For 12 crystals of space group Pm that contain silicon, the table lists lattice parameter c, density of states near the Fermi level and lattice parameter b. These are calculated values, obtained with PBEsol in GPAW 26.7.0. The mean atomic masses come straight from the chemical formulae rather than from the calculations.

<table>
<tr><th>crystal</th><th>c (Å)</th><th>mean atomic mass (u)</th><th>DOS within 0.2 eV of the Fermi level (states/eV per atom)</th><th>b (Å)</th></tr>
<tr><td>NiPt2IrSi4</td><td>5.9129</td><td>94.2</td><td>0.247</td><td>3.51</td></tr>
<tr><td>Hf3NbAlSi3</td><td>6.8299</td><td>92.5</td><td>0.252</td><td>3.76</td></tr>
<tr><td>Zr2HfTiSi4</td><td>6.8105</td><td>65.1</td><td>0.267</td><td>3.74</td></tr>
<tr><td>NiPtSiGe</td><td>5.8829</td><td>88.6</td><td>0.268</td><td>3.54</td></tr>
<tr><td>Co2PtIrSi4</td><td>6.0141</td><td>77.2</td><td>0.269</td><td>3.23</td></tr>
<tr><td>Cd3Ni4Si3</td><td>6.8289</td><td>65.6</td><td>0.281</td><td>3.89</td></tr>
<tr><td>HfTi3Si4</td><td>6.5755</td><td>54.3</td><td>0.286</td><td>3.66</td></tr>
<tr><td>CoPd3Si2Ge2</td><td>6.0855</td><td>72.5</td><td>0.294</td><td>3.37</td></tr>
<tr><td>ZrNi2PtSi4</td><td>6.3322</td><td>64.5</td><td>0.370</td><td>3.54</td></tr>
<tr><td>ZrTi2TaSi4</td><td>6.5925</td><td>60.0</td><td>0.449</td><td>3.68</td></tr>
<tr><td>Ti3NiSi4</td><td>5.8747</td><td>39.3</td><td>0.484</td><td>3.89</td></tr>
<tr><td>ZrNb2RuSi4</td><td>6.3136</td><td>61.3</td><td>0.595</td><td>3.84</td></tr>
</table>

If you compare two crystals, the one with the higher density of states near the Fermi level usually has the lower mean atomic mass. Take Co2PtIrSi4 and Zr2HfTiSi4, which do not fit: the density of states near the Fermi level of Co2PtIrSi4 is higher (0.269 states/eV per atom, against 0.267 states/eV per atom for Zr2HfTiSi4), whilst its mean atomic mass is higher (77.2 u, against 65.1 u). The density of states near the Fermi level is highest for ZrNb2RuSi4, at 0.595 states/eV per atom, and lowest for NiPt2IrSi4, at 0.247 states/eV per atom.